Results for silicon-doped crystals that contain arsenic: distance to the site's neighbours, substitution energy and change in volume per atom

The values below were calculated, not measured. They cover distance to the site's neighbours, substitution energy and change in volume per atom for 11 silicon-doped crystals that contain arsenic and were obtained with PET-MAD-S 1.6 in UPET 0.3.1.

| crystal | crystal structure | defect | mean distance to neighbours (Å) | substitution energy (eV) | change in volume (%) |
|---|---|---|---|---|---|
| Ag3AsO4 | P-43n | Si-doped, cell of 32 atoms | 1.645 | −3.8 | −2.349 |
| Al2BAs3 | P3m1 | Si-doped, cell of 24 atoms | 2.006 | 1.8 | −0.014 |
| Ga3AsPN | P3m1 | Si-doped, cell of 24 atoms | 2.322 | 1.9 | 0.607 |
| AlGa10InAs2P10 | P1 | Si-doped, cell of 24 atoms | 2.370 | 1.1 | 0.878 |
| BeGeAs2 | R3m | Si-doped, cell of 28 atoms | 2.378 | −0.2 | −0.706 |
| GaAlAs2 | Cm | Si-doped, cell of 32 atoms | 2.398 | 1.6 | −0.050 |
| AlIn2As3 | I-4m2 | Si-doped, cell of 30 atoms | 2.419 | 1.3 | −0.281 |
| Al2SbAs | R3m | Si-doped, cell of 28 atoms | 2.503 | 1.5 | −0.383 |
| GaIn2Sb2As | P3m1 | Si-doped, cell of 36 atoms | 2.512 | 0.8 | −1.556 |
| TaCd2SbAs4 | Pmm2 | Si-doped, cell of 32 atoms | 2.606 | 0.6 | −1.393 |
| Ca4In4SbAs3 | R3m | Si-doped, cell of 48 atoms | 2.969 | 1.3 | −0.908 |

At the top of the range in substitution energy stood Si-doped Ga3AsPN with 1.9 eV, and at the bottom Si-doped Ag3AsO4 with −3.8 eV. On the whole, a larger change in volume per atom went with a higher substitution energy in this table. Si-doped AlGa10InAs2P10 and Si-doped GaAlAs2 did not fit the tendency. Si-doped AlGa10InAs2P10 had the larger change in volume per atom, 0.878 % against −0.050 %, and still the lower substitution energy, 1.1 eV against 1.6 eV.